We calculate the effective hole mass, effective electron mass and minimum direct gap of 9 crystals of space group C2/m with PBE in CP2K, and the table below gives the results. These calculations start from structures that we relax beforehand with PBEsol. We add the mean atomic mass from the formula. It is not a result of the calculations.

```
crystal    hole mass (mₑ)  electron mass (mₑ)  mean atomic mass (u)  minimum direct gap (eV)
Zr3SiO8              2.60                0.71                    36                    2.516
HfGeO4               2.34                0.50                    53                    3.800
Zr2HfTiO8            2.08                1.12                    45                    2.484
Zr2TiGeO8            1.85                0.71                    36                    1.452
Mg5ZnO6              1.69                0.33                    24                    3.795
HfSn3O8              1.65                0.27                    55                    1.952
SiSn3O8              1.64                0.21                    43                    1.199
Mg3ZnO4              1.20                0.31                    25                    3.584
Sc4InN5              0.53                0.42                    36                    1.349
```

Of all entries, Zr3SiO8 shows the largest effective hole mass (2.60 mₑ) and Sc4InN5 the smallest effective hole mass (0.53 mₑ). As a tendency, the table pairs a larger effective electron mass with a larger effective hole mass. The tendency does not hold for Sc4InN5 and HfSn3O8. Although Sc4InN5 has the larger effective electron mass of the two, 0.42 mₑ against 0.27 mₑ, its effective hole mass of 0.53 mₑ is smaller than the 1.65 mₑ of HfSn3O8. For the remaining crystals the mean effective hole mass is 1.51 mₑ, while for the 3 that contain zirconium it is 2.18 mₑ.